Change in volume per atom and gap between filled and empty levels of point defects in crystals that contain barium

This table gives calculated values of the change in volume per atom and gap between filled and empty levels for 9 point defects in crystals that contain barium. All calculations were carried out with PBEsol in CP2K.

| crystal | crystal structure | defect | change in volume (%) | gap between filled and empty levels (eV) |
|---|---|---|---|---|
| BaAg2S2 | C2/m | 25% As, −3% biaxial strain in the (10-10) plane | 1.7 | 0.00 |
| BaZrS3 | Pnma | 8.33% Cl | 0.1 | 0.00 |
| BaTe | CsCl type | Br-doped, cell of 32 atoms | -0.8 | 0.00 |
| Ba2ZrHfO6 | Fm-3m | 25% V | -1.9 | 0.20 |
| BaI2 | P-62m | Br-doped, cell of 27 atoms | -1.1 | 2.98 |
| BaB6 | Pm-3m | Sr-doped, cell of 56 atoms | -0.7 | 0.00 |
| BaSrTi2O6 | I4mm | Sb-doped, cell of 30 atoms | 1.9 | 0.00 |
| BaS | I4/mmm | 25% Sb, +1% biaxial strain in the (001) plane | 3.9 | 0.00 |
| BaBiO3 | C2/m | 12.5% As | -2.7 | 0.07 |

On the whole, the gap between filled and empty levels is smaller where the change in volume per atom is larger. Br-doped BaI2 and BaBiO3 with 12.5% As go against this tendency. The change in volume per atom is larger for Br-doped BaI2 (-1.1 %) than for BaBiO3 with 12.5% As (-2.7 %), whereas the gap between filled and empty levels of Br-doped BaI2, 2.98 eV, is larger than that of BaBiO3 with 12.5% As, 0.07 eV.

The 3 crystals that contain sulfur have a mean change in volume per atom of 1.9 %, compared with -0.9 % for the others. The change in volume per atom ranges from -2.7 % for BaBiO3 with 12.5% As to 3.9 % for BaS with 25% Sb.